**Calculated mean nearest-neighbour distance, formation energy and minimum optical phonon frequency for crystals of space group Pmma that contain oxygen**

The table below covers 6 crystals of space group Pmma that contain oxygen. Its columns give the mean nearest-neighbour distance, formation energy and minimum optical phonon frequency. None of these values was measured. They come from SevenNet-l3i5 calculations in SevenNet 0.13.0.

```
crystal,mean nearest-neighbour distance (Å),formation energy (eV/atom),min. optical phonon at Γ (cm⁻¹)
LaZrNO2,2.1741,-2.59,-227
LaHfNO2,2.1664,-2.75,-208
Li2BiSbO4,2.1608,-1.44,-201
SnSiO4,1.7179,-1.95,-172
TiSiO4,1.6889,-2.89,-73
ZnCdSnO4,2.0604,-1.42,48
```

Of all crystals here, LaZrNO2 has the largest mean nearest-neighbour distance: 2.1741 Å. TiSiO4 has the smallest mean nearest-neighbour distance: 1.6889 Å. Compare the minimum optical phonon frequency with the mean nearest-neighbour distance. On the whole, a higher minimum optical phonon frequency comes with a smaller mean nearest-neighbour distance. The tendency does not always hold. For ZnCdSnO4 the minimum optical phonon frequency is 48 cm⁻¹, for SnSiO4 it is -172 cm⁻¹. The mean nearest-neighbour distance of ZnCdSnO4 is 2.0604 Å, which is larger than the 1.7179 Å of SnSiO4. A quick word on the phonon table. Negative entries are not real negative frequencies. They mark imaginary ones, and those show that this form of the structure is not stable.